Using GPAW 26.7.0 with local orbitals with PBEsol, band gaps were computed for 7 crystals of space group R3c, and these values make up the table below. Only the mean atomic mass was obtained without calculation, simply from the formula.

```
crystal  mean atomic mass (u)  band gap (eV)
ScAlO3                  23.99           4.63
ScBiO3                  60.39           3.03
ZnSnO3                  46.42           1.12
LiTaS3                  56.81           0.52
LiSbS3                  44.98           0.47
BiFeO3                  62.56           0.00
RuBiO3                  71.61           0.00
```

Next, set band gap against mean atomic mass. On the whole, the crystals with a larger band gap are those with a lower mean atomic mass. Compare ScBiO3 with LiSbS3. With 3.03 eV against 0.47 eV, ScBiO3 has the larger band gap, and still its mean atomic mass is higher: 60.39 u against 44.98 u.

With PBEsol, calculated band gaps usually come out smaller than the measured values.